The table lists the volume per atom and density of 12 crystals of space group R-3m, calculated with PBEsol in the unnamed code. The mean atomic mass is not a calculated result but follows directly from the chemical formula.

```
crystal  mean atomic mass (u)  volume per atom (Å³)  density (g/cm³)
WSe2                    113.9                 19.61             9.65
HfTaN2                   96.9                 10.90            14.76
LiAuBr2                  90.9                 21.82             6.92
CrAuO2                   70.2                 11.75             9.93
ZrS                      61.6                 17.24             5.94
MgIn2N2                  56.4                 14.43             6.49
Mn                       54.9                 10.37             8.80
MoS2                     53.4                 17.20             5.15
Ca                       40.1                 54.49             1.22
P                        31.0                 15.01             3.43
NiO2                     30.2                 11.00             4.56
Na2Cl                    27.1                 28.68             1.57
```

The density tends to increase with the mean atomic mass: crystals whose mean atomic mass is higher mostly have a higher density. Compared with Mn, ZrS has a higher mean atomic mass (61.6 u against 54.9 u) and nevertheless a lower density (5.94 g/cm³ against 8.80 g/cm³). The lower density of ZrS relative to Mn despite its heavier atoms is explained by the volume per atom: 17.24 Å³ for ZrS and 10.37 Å³ for Mn.